### Gallium-doped crystals that contain tin: substitution energy, change in volume per atom and distance to the site's neighbours

The table below gives the substitution energy, change in volume per atom and distance to the site's neighbours of 9 gallium-doped crystals that contain tin, calculated with PET-OMat-S in UPET.

| crystal | crystal structure | defect | substitution energy (eV) | change in volume (%) | mean distance to neighbours (Å) |
|---|---|---|---|---|---|
| Sn | diamond | Ga-doped, cell of 32 atoms | −0.054 | −1.5 | 2.6925 |
| AuSn2 | Pbca | Ga-doped, cell of 24 atoms | 0.033 | −1.4 | 2.7710 |
| Nb4Sn3 | I4/mmm | Ga-doped, cell of 35 atoms | −0.141 | −0.8 | 3.1606 |
| SiGeSn | P3m1 | Ga-doped, cell of 24 atoms | −0.032 | −0.2 | 2.5628 |
| Ge3Sn | P3m1 | Ga-doped, cell of 36 atoms | 0.062 | −0.1 | 2.5345 |
| SiGe4Sn3 | P-43m | Ga-doped, cell of 32 atoms | −0.317 | 0.4 | 2.5268 |
| Si7Sn | P-4m2 | Ga-doped, cell of 32 atoms | 0.225 | 0.7 | 2.4163 |
| Si14GeSn | P-42m | Ga-doped, cell of 32 atoms | 0.317 | 0.7 | 2.4163 |
| Si2SnN4 | Pm | Ga-doped, cell of 28 atoms | 3.338 | 1.8 | 1.8921 |

In terms of substitution energy, Ga-doped Si2SnN4 (3.338 eV) and Ga-doped SiGe4Sn3 (−0.317 eV) mark the two ends of the range. On balance, a larger distance to the site's neighbours goes with a lower substitution energy in this set. Ga-doped AuSn2 and Ga-doped SiGe4Sn3 illustrate an exception: the distance to the site's neighbours of Ga-doped AuSn2 (2.7710 Å) is larger than that of Ga-doped SiGe4Sn3 (2.5268 Å), but the substitution energy of Ga-doped AuSn2 (0.033 eV) is higher than that of Ga-doped SiGe4Sn3 (−0.317 eV). Defect energies are given for neutral defects, with atoms exchanged with the pure elements.